The table below lists the distance to the site's neighbours, maximum gap near the Fermi level and change in volume per atom of 8 fluorine-doped crystals that contain oxygen. All values were calculated with LDA in the unnamed plane-wave code.

```
crystal     crystal structure                                                              defect  mean distance to neighbours (Å)  max. gap near the Fermi level (eV)  change in volume (%)
SiO2                 P4_2/mnm                                           F-doped, cell of 24 atoms                            1.954                                 4.6                  4.36
ZnO                  wurtzite                                           F-doped, cell of 36 atoms                            2.132                                 0.7                  1.61
Hf3Ti3N4O6               Amm2                                           F-doped, cell of 48 atoms                            2.140                                 2.0                  0.39
ZrTi2Pb3O9                 Cm                                           F-doped, cell of 30 atoms                            2.196                                 2.3                  0.56
ZrGeO4                   F222  F-doped, +1.5% biaxial strain in the (110) plane, cell of 30 atoms                            2.270                                 2.8                  3.24
In2O3                    Pbcn                                           F-doped, cell of 40 atoms                            2.316                                 0.9                  1.40
Y2O3                     R-3c                                           F-doped, cell of 30 atoms                            2.377                                 4.2                  0.39
ZrO2                 P4_2/nmc                                           F-doped, cell of 24 atoms                            2.405                                 3.9                  0.29
```

The values given here reveal no systematic dependence of the distance to the site's neighbours on the maximum gap near the Fermi level. Among the crystals in the table, F-doped SiO2 has the largest maximum gap near the Fermi level, at 4.6 eV, and F-doped ZnO has the smallest maximum gap near the Fermi level, at 0.7 eV.